Maximum atomic spin moment and band gap of crystals that contain lithium

This section reports the maximum atomic spin moment and band gap of 8 crystals that contain lithium. The values were computed at the PW91 level using SIESTA. The column of mean atomic masses is derived from the formula, not from the calculations.

<table>
<tr><th>crystal</th><th>mean atomic mass (u)</th><th>max. spin moment of an atom (μB)</th><th>band gap (eV)</th></tr>
<tr><td>Li2MnCoO4 (I-4m2)</td><td>24</td><td>3.301</td><td>0.0</td></tr>
<tr><td>Li2ZrNiO4 (C2/m)</td><td>28</td><td>1.528</td><td>1.3</td></tr>
<tr><td>LiMnPO4 (Fdd2)</td><td>22</td><td>4.572</td><td>2.2</td></tr>
<tr><td>Li2CuO2 (Immm)</td><td>22</td><td>0.505</td><td>0.0</td></tr>
<tr><td>LiCr4BiO8 (I-4m2)</td><td>39</td><td>2.700</td><td>1.3</td></tr>
<tr><td>LiMnPO4 (Pnma)</td><td>22</td><td>4.585</td><td>2.4</td></tr>
<tr><td>LiMnPO4 (I-4)</td><td>22</td><td>4.558</td><td>2.8</td></tr>
<tr><td>LiCr4SbO8 (I-4m2)</td><td>33</td><td>2.686</td><td>1.0</td></tr>
</table>

The maximum atomic spin moment ranges from 0.505 μB for Li2CuO2 to 4.585 μB for LiMnPO4 (Pnma). Where the maximum atomic spin moment is larger, the band gap is mostly larger too. The tendency does not hold for Li2MnCoO4 and Li2ZrNiO4. Of the two, Li2MnCoO4 has the larger maximum atomic spin moment, at 3.301 μB compared with 1.528 μB. Its band gap, however, is smaller: 0.0 eV compared with 1.3 eV. PW91 usually gives band gaps that are smaller than those measured.